Below, 11 crystals that contain barium are listed together with their band gap and volume per atom, which were obtained from r2SCAN calculations in the unnamed plane-wave code. The mean atomic mass is included for reference and follows from the formula rather than from the calculations.

```
crystal        structure  band gap (eV)  mean atomic mass (u)  volume per atom (Å³)
BaSb2             P2_1/m           0.00                 127.0                36.209
Ba2SrCaCu4Bi4       C2/m           0.00                 124.4                28.456
Ba2MgInSi2          Pmm2           0.00                  78.3                30.843
Ba4CaO5             I4/m           2.57                  66.9                19.756
Ba2FePbO6          Fm-3m           0.00                  63.4                13.862
Ba4ClF7               Pm           6.72                  59.8                20.601
Ba2NaCu2AgO4         P-1           1.99                  59.7                18.019
Ba2VSbO6            Amm2           3.16                  54.3                23.784
BaCaZnN2            Cmcm           1.07                  54.2                19.471
BaSrZrSnO6        P4/nmm           5.03                  53.1                14.126
Ba2ZrTiO6           Amm2           3.26                  51.0                14.082
```

The smallest volume per atom was calculated for Ba2FePbO6 and the largest for BaSb2, with values of 13.862 Å³ and 36.209 Å³ respectively. A tendency is seen for the mean atomic mass to rise with the volume per atom: a larger volume per atom mostly goes with a higher mean atomic mass. This tendency is not followed by BaCaZnN2 and Ba2FePbO6. Although BaCaZnN2 has the larger volume per atom (19.471 Å³, compared with 13.862 Å³ for Ba2FePbO6), its mean atomic mass of 54.2 u is lower than the 63.4 u of Ba2FePbO6. A deviation of the same kind is observed for Ba2VSbO6 relative to Ba4CaO5. The volume per atom of Ba2VSbO6 is larger, at 23.784 Å³ against 19.756 Å³, but a lower mean atomic mass is obtained for it (54.3 u against 66.9 u). Among the crystals, 6 contain oxygen. Their mean volume per atom is 17.271 Å³, against 27.116 Å³ for the remainder. Whether every one of these crystals can be made cannot be determined from such calculations. Some are known only on paper.